Calculated formation energy and mean nearest-neighbour distance of crystals that contain copper

The table lists the formation energy and mean nearest-neighbour distance of 11 crystals that contain copper, calculated with PBE+D3(BJ) in SIESTA 5.4.2. The column of mean atomic mass comes from the chemical formula alone.

```
crystal     structure  formation energy (eV/atom)  mean nearest-neighbour distance (Å)  mean atomic mass (u)
LuCuIN           P3m1                       -0.96                                 2.19                  94.9
GaCuCl4          C2/m                       -0.93                                 2.42                  45.8
AlCuSe2         I-42d                       -0.53                                 2.42                  62.1
Al2CuAgSe4        I-4                       -0.53                                 2.44                  67.7
Cu2ZnSnSe4        I-4                       -0.26                                 2.46                  78.4
MgCu2Se2        P-4m2                       -0.35                                 2.51                  61.9
CuAgIBr           R3m                       -0.31                                 2.57                  94.6
BaCuTeF        P4/nmm                       -2.02                                 2.67                  86.9
Li2CuBr3        P-3m1                       -1.32                                 2.68                  52.9
CuAg2Br3        P-3m1                       -0.42                                 2.77                  86.5
Na2CuBr3        P-3m1                       -1.33                                 2.82                  58.2
```

The formation energy and the mean nearest-neighbour distance show no consistent connection here. Range of the mean nearest-neighbour distance: from 2.19 Å for LuCuIN to 2.82 Å for Na2CuBr3.